### Table of formation energy, minimum optical phonon frequency and static permittivity for crystals of space group C2/m that contain nitrogen

The table lists 9 crystals of space group C2/m that contain nitrogen. For each, it gives the formation energy, minimum optical phonon frequency and static permittivity. All values were calculated with PBE in the unnamed plane-wave code.

| crystal | formation energy (eV/atom) | min. optical phonon at Γ (cm⁻¹) | static relative permittivity |
|---|---|---|---|
| Sc2AlN3 | -1.5694 | -72.9 | 45 |
| Ba2SiN2Cl2 | -1.3908 | 69.5 | 10 |
| Sr2SiN2Cl2 | -1.3819 | 77.9 | 13 |
| Sc4Al3InN8 | -1.2576 | 109.3 | 56 |
| Y2Sc3InN6 | -1.4100 | 113.5 | 62 |
| Sc4InN5 | -1.4256 | 123.2 | 51 |
| Sc4In3N7 | -0.9008 | 127.0 | 50 |
| Sc3In2N5 | -0.9557 | 140.0 | 52 |
| Sc4AlN5 | -1.6909 | 190.0 | 53 |

Among these crystals, Sc4In3N7 has the highest formation energy. Sc4AlN5 has the lowest one. There is no clear trend between the formation energy and the minimum optical phonon frequency. High and low values are mixed. Group the crystals by whether they contain indium. The 5 that do average -1.1899 eV/atom in formation energy. The others average -1.5082 eV/atom.

Look at the negative entries in this table. A negative frequency here stands for an imaginary one. An imaginary frequency means the structure is not stable in this form.